**On the minimum direct gaps of crystals of space group C2/m that contain chlorine**

In this table you will find 7 crystals of space group C2/m that contain chlorine. I computed their minimum direct gaps with PBEsol+D3(BJ), running GPAW. These values rest on structures that had already been relaxed, using r2SCAN+D3(BJ) rather than the present method. The mean atomic mass is taken from the formula, so it is not a calculated result like the rest of the table.

\begin{tabular}{lrr}
\hline
crystal & mean atomic mass (u) & minimum direct gap (eV) \\
\hline
CaMg2Cl6 & 33.5 & 4.9 \\
SiCl3 & 33.6 & 4.9 \\
Hg3Bi2S2Cl8 & 91.2 & 3.0 \\
Cd3Bi2S2Cl8 & 73.5 & 2.7 \\
Zn3Bi2S2Cl8 & 64.1 & 2.7 \\
BiCl & 122.2 & 0.5 \\
Mg3Bi2S2Cl8 & 55.9 & 2.0 \\
\hline
\end{tabular}

As a rough rule, the larger the minimum direct gap, the lower the mean atomic mass, with some exceptions. I would point to Hg3Bi2S2Cl8 and Mg3Bi2S2Cl8 as a case that goes against this. Although Hg3Bi2S2Cl8 has the larger minimum direct gap (3.0 eV, compared with 2.0 eV), its mean atomic mass (91.2 u) is higher than that of Mg3Bi2S2Cl8 (55.9 u).

I should add that calculations of this kind cannot show whether every crystal here can be made. Some exist only on paper.